Values of minimum direct gap and ionisation energy in films that contain oxygen

For 12 films that contain oxygen I have put together the minimum direct gap and ionisation energy below. None of these numbers are measured. They come from LDA calculations run in SIESTA 5.4.2.

```
crystal          crystal structure    film  minimum direct gap (eV)  ionisation energy (eV)
TaAlO4(100)                  I-4m2   5.7 Å                    1.833                    6.28
MgO(110)                 rock salt   8.9 Å                    2.115                    4.61
SnO2(001)                     Pbcn  10.6 Å                    0.500                    7.50
GeO2(0001)                  P3_121  11.2 Å                    2.795                    8.38
TiO2(100)                   rutile   6.9 Å                    2.151                    7.97
Ag2O(111)                    Pn-3m  10.7 Å                    0.454                    5.27
SiO2(110)                   C222_1   4.3 Å                    5.718                    8.73
SnSiO4(100)                P-42_1m   8.9 Å                    1.825                    7.79
Ga2O3(100)                    C2/m   6.0 Å                    2.280                    7.39
K2PdO2(010)                   Immm   7.9 Å                    0.392                    2.32
ZrTiO4(001)                 I4_1/a   5.2 Å                    3.175                    7.48
ScInCdO4(11-20)                R3m   8.5 Å                    1.651                    5.64
```

There is a tendency for a larger minimum direct gap to go with a higher ionisation energy. It is a tendency, not a strict rule. Compare MgO(110) with SnO2(001): the minimum direct gap is 2.115 eV for MgO(110) and 0.500 eV for SnO2(001), so MgO(110) has the larger minimum direct gap. Even so, its ionisation energy of 4.61 eV is lower than the 7.50 eV of SnO2(001). Although MgO(110) and TiO2(100) hardly differ in minimum direct gap (2.115 eV, 2.151 eV), they differ clearly in ionisation energy (4.61 eV, 7.97 eV).